**Point defects in crystals that contain sulfur: distance to the site's neighbours and change in volume per atom**

This page collects calculated distance to the site's neighbours and change in volume per atom for 10 point defects in crystals that contain sulfur. The calculations used PBEsol as implemented in GPAW 26.7.0.

```
crystal     crystal structure                                                                 defect  mean distance to neighbours (Å)  change in volume (%)
Cd3SeS2                  P3m1                                                               16.7% Ga                             2.49                -1.048
PdPtTeS                  Pmm2                                                               12.5% Bi                             2.79                 1.250
Al2CdS4                spinel                                             In-doped, cell of 28 atoms                             2.59                 2.109
Ga2CS                      Cm  Al-doped, +3.6% biaxial strain in the (10-10) plane, cell of 32 atoms                             2.04                -0.202
Tl3AsS3                   R3m    P-doped, +1.6% biaxial strain in the (0001) plane, cell of 28 atoms                             2.13                -0.812
Cd3HgSe2S2               P3m1                                             Ga-doped, cell of 32 atoms                             2.49                -0.229
CdS2                     Pa-3                                                               12.5% Cl                             2.66                 1.825
Sn4Se3S5                  R3m                                                                 25% Ga                             2.52                -4.998
Zn2TeS                    R3m                                             Bi-doped, cell of 28 atoms                             2.60                 0.224
Zn6TeSeS4                P3m1                                             Sb-doped, cell of 36 atoms                             2.83                 1.955
```

- Crystals with a larger distance to the site's neighbours mostly have a larger change in volume per atom as well.
- An exception appears with Sn4Se3S5 with 25% Ga, whose distance to the site's neighbours of 2.52 Å exceeds that of Al-doped Ga2CS (2.04 Å). Its change in volume per atom, -4.998 %, is nevertheless smaller than that of Al-doped Ga2CS, -0.202 %.
- The distance to the site's neighbours hardly separates Ga-doped Cd3HgSe2S2 (2.49 Å) from Sn4Se3S5 with 25% Ga (2.52 Å). The change in volume per atom does, at -0.229 % against -4.998 %.
- Averaged over the 3 crystals that contain tellurium, the distance to the site's neighbours is 2.74 Å. For the rest it is 2.42 Å.